**Table of minimum optical phonon frequency and maximum zone-centre phonon frequency without LO shift for crystals of space group P4/mmm**

For 15 crystals of space group P4/mmm, we calculated the minimum optical phonon frequency and maximum zone-centre phonon frequency without LO shift with PBE, using the unnamed code, and collect the results in the following table. The mean atomic mass is given for reference. It depends only on the formula and was not computed.

| crystal | min. optical phonon at Γ (cm⁻¹) | mean atomic mass (u) | max. phonon at Γ, no LO shift (cm⁻¹) |
|---|---|---|---|
| Ba2NaLaTi4O12 | −181 | 41 | 784.21 |
| Sr2LaNbO6 | −291 | 50 | 759.88 |
| Y2CoSn8 | 34 | 108 | 157.03 |
| Cs2ZrI2F4 | −98 | 76 | 535.87 |
| TiAl | 262 | 37 | 296.92 |
| Sc2SnPbO6 | −206 | 51 | 677.92 |
| RbZn4As3 | 24 | 71 | 217.01 |
| TaPb2BiO6 | −244 | 90 | 705.37 |
| SrEuSe2 | 63 | 99 | 150.50 |
| CoMoSi4 | 180 | 45 | 419.59 |
| TaAlGe2O6 | −247 | 45 | 766.27 |
| CaZr2SnSe6 | −115 | 82 | 253.46 |
| Ca2LuTaO6 | −206 | 53 | 819.77 |
| Al2Mo | 154 | 50 | 370.36 |
| Al5Cu3Ru2 | 79 | 53 | 380.58 |

- In most cases, a higher maximum zone-centre phonon frequency without LO shift goes together with a lower minimum optical phonon frequency.
- The trend does not hold for CoMoSi4 and RbZn4As3. Although CoMoSi4 has the higher maximum zone-centre phonon frequency without LO shift of the two (419.59 cm⁻¹ against 217.01 cm⁻¹), its minimum optical phonon frequency is higher than that of RbZn4As3 (180 cm⁻¹ against 24 cm⁻¹).
- The highest minimum optical phonon frequency in the table belongs to TiAl, with 262 cm⁻¹, and the lowest minimum optical phonon frequency to Sr2LaNbO6, with −291 cm⁻¹.
- If the table is split into the 6 crystals that contain oxygen and the others, the mean minimum optical phonon frequency is −229 cm⁻¹ for the first group and 65 cm⁻¹ for the second.

The frequencies below zero in the table are imaginary frequencies, written with a minus sign by convention. They tell us that the structure is not stable in the form in which it was computed.